Crystals of space group I4/mmm that contain oxygen: band gap and density

For this report I calculated the band gap and density of 9 crystals of space group I4/mmm that contain oxygen, using r2SCAN in the unnamed code, and the results are gathered in the table below. The mean atomic mass was not calculated but simply worked out from each formula.

\begin{tabular}{lrrr}
\hline
crystal & band gap (eV) & mean atomic mass (u) & density (g/cm³) \\
\hline
Ba3Sc2O6 & 2.41 & 54 & 5.386 \\
Ba8As4H2O & 0.99 & 94 & 5.056 \\
Ba8Sb4H2O & 0.96 & 107 & 5.157 \\
Ba8Bi4H2O & 0.90 & 130 & 6.090 \\
Ba2Zn3As2O2 & 0.65 & 73 & 6.264 \\
Ba3Au2O6 & 0.00 & 82 & 8.040 \\
Ba2IrO4 & 0.00 & 76 & 8.208 \\
Y2BiO2 & 0.00 & 84 & 6.889 \\
Ba2Tl2CuO6 & 0.00 & 77 & 7.972 \\
\hline
\end{tabular}

In most cases a higher density goes with a smaller band gap. Ba3Sc2O6 goes against this. Its density is higher than that of Ba8As4H2O (5.386 g/cm³ against 5.056 g/cm³), yet its band gap is larger (2.41 eV against 0.99 eV). In the series Ba8As4H2O 0.99 eV, Ba8Sb4H2O 0.96 eV, Ba8Bi4H2O 0.90 eV, only one element changes, moving down its group, and the band gap falls at each step.